Calculated quantities: volume per atom, density, elastic constant C12 and band gap. Set: 7 crystals that contain hafnium. Method: r2SCAN+D3(BJ). Program: VASP.

| crystal | volume per atom (Å³) | density (g/cm³) | C12 (GPa) | band gap (eV) |
|---|---|---|---|---|
| HfPtS4 (P3m1) | 20.85 | 6.66 | 42.9 | 1.04 |
| HfTiS4 (P3m1) | 20.97 | 4.68 | 30.7 | 0.64 |
| HfS2 (CdI2 type) | 22.18 | 6.05 | 29.3 | 1.36 |
| ZrHfS4 (P3m1) | 22.71 | 4.85 | 29.6 | 1.26 |
| HfSnS4 (P3m1) | 22.72 | 5.18 | 32.7 | 1.51 |
| HfSe2 (CdI2 type) | 25.08 | 7.42 | 25.0 | 0.82 |
| HfTe2 (CdI2 type) | 30.70 | 7.82 | 14.9 | 0.00 |

On the whole, volume per atom decreases as elastic constant C12 increases. Entries with a higher elastic constant C12 mostly show a smaller volume per atom. HfSnS4 and HfS2 deviate from this tendency. HfSnS4 has the higher elastic constant C12 of the two (32.7 GPa against 29.3 GPa), yet its volume per atom is larger than that of HfS2 (22.72 Å³ against 22.18 Å³).

Going down the group in the series HfS2 29.3 GPa, HfSe2 25.0 GPa, HfTe2 14.9 GPa, the elastic constant C12 decreases monotonically. The largest value of elastic constant C12 is found for HfPtS4, the smallest for HfTe2. The two values are 42.9 GPa and 14.9 GPa.